Results for crystals of four elements: formation energy and minimum direct gap

The table lists the formation energy and minimum direct gap of 12 crystals of four elements, all calculated with PBE in Quantum ESPRESSO.

| crystal | structure | formation energy (eV/atom) | minimum direct gap (eV) |
|---|---|---|---|
| ZnCdRh4O8 | F-43m | -0.849 | 0.74 |
| HfSiGe2O8 | C2 | -2.293 | 4.23 |
| Mg2HfTiO6 | Pmm2 | -2.797 | 3.12 |
| WMo2TeO12 | I4mm | -1.613 | 1.12 |
| KYZr2O6 | Amm2 | -3.133 | 4.17 |
| GaInCdO4 | R3m | -1.476 | 0.61 |
| La2Ti3ZnO10 | I-4m2 | -3.004 | 2.34 |
| Al2GaBP4 | Pm | -0.367 | 0.84 |
| Mg2Pb3Se2S3 | R3m | -0.823 | 0.84 |
| Ge2SnTe2Se | P3m1 | -0.200 | 0.53 |
| Sr2HfPbO6 | P4/mmm | -2.417 | 1.70 |
| K2La2Ti3O10 | I4/mmm | -3.034 | 2.29 |

- The formation energy is highest for Ge2SnTe2Se at -0.200 eV/atom and lowest for KYZr2O6 at -3.133 eV/atom.
- In most pairs of crystals, the one with the higher formation energy has the smaller minimum direct gap.
- Compare HfSiGe2O8 and K2La2Ti3O10: the formation energy is -2.293 eV/atom for HfSiGe2O8 and -3.034 eV/atom for K2La2Ti3O10, while the minimum direct gap is 4.23 eV and 2.29 eV. Against the tendency, the minimum direct gap of HfSiGe2O8 is larger.
- Crystals that contain oxygen (9 in the table) reach a mean formation energy of -2.291 eV/atom, compared with -0.463 eV/atom for the rest.